For 8 crystals of two elements, we worked out the density of states at the Fermi level and density of states near the Fermi level. The method was PBEsol, and the program was FLEUR. The table shows the values. The relaxation of the structures was done beforehand, with PBE. We did not calculate the mean atomic mass. It comes directly from the formula of each crystal.

| crystal | structure | mean atomic mass (u) | DOS at the Fermi level (states/eV per atom) | DOS within 0.2 eV of the Fermi level (states/eV per atom) |
|---|---|---|---|---|
| NbN | WC type | 53.5 | 0.1 | 0.12 |
| LaB6 | Pm-3m | 29.1 | 0.1 | 0.13 |
| NbC | rock salt | 52.5 | 0.4 | 0.37 |
| TiSi2 | Fddd | 34.7 | 0.4 | 0.37 |
| CoAg | R-3m | 83.4 | 1.1 | 1.10 |
| TiMo | Cmmm | 71.9 | 1.2 | 1.21 |
| TaNb | Cmmm | 136.9 | 1.4 | 1.44 |
| ZrV2 | cubic Laves | 64.4 | 2.0 | 2.07 |

The density of states near the Fermi level and the density of states at the Fermi level tend to rise together. A crystal with a higher density of states near the Fermi level usually has a higher density of states at the Fermi level too.